# Table of lattice parameter c and volume per atom for crystals of space group I-4m2

Listed here are lattice parameter c and volume per atom for 16 crystals of space group I-4m2. They were obtained from calculations with LAMMPS 22 Jul 2025 at the EAM level.

```
crystal	c (Å)	volume per atom (Å³)
AlCuAu2	7.97	15.7
Ni2AuPd	7.68	13.6
Cu2AgPt	7.62	13.6
AlCuPt2	7.58	14.0
NiCu2Ag	7.54	13.3
FeCoPd2	7.52	13.2
Ni2PdPt	7.48	12.8
CoNiPt2	7.42	12.8
CoCuPt2	7.38	12.8
FeCoPt2	7.30	12.8
AlCu2Pt	7.30	13.1
CoNi2Pd	7.29	12.1
CoNiCu2	7.11	11.4
CoNi2Cu	7.10	11.2
FeCo2Ni	7.06	11.2
FeCoNi2	7.05	11.1
```

The lattice parameter c ranges from 7.05 Å for FeCoNi2 to 7.97 Å for AlCuAu2. In general, the volume per atom is larger where the lattice parameter c is larger. The relation is a tendency, not a rule. Ni2PdPt and AlCu2Pt do not follow this tendency. Ni2PdPt has the larger lattice parameter c (7.48 Å against 7.30 Å), but its volume per atom (12.8 Å³) is smaller than that of AlCu2Pt (13.1 Å³). Replacing one element by the next one down its group does not shift the lattice parameter c in a consistent direction: FeCoNi2 7.05 Å, FeCoPd2 7.52 Å, FeCoPt2 7.30 Å.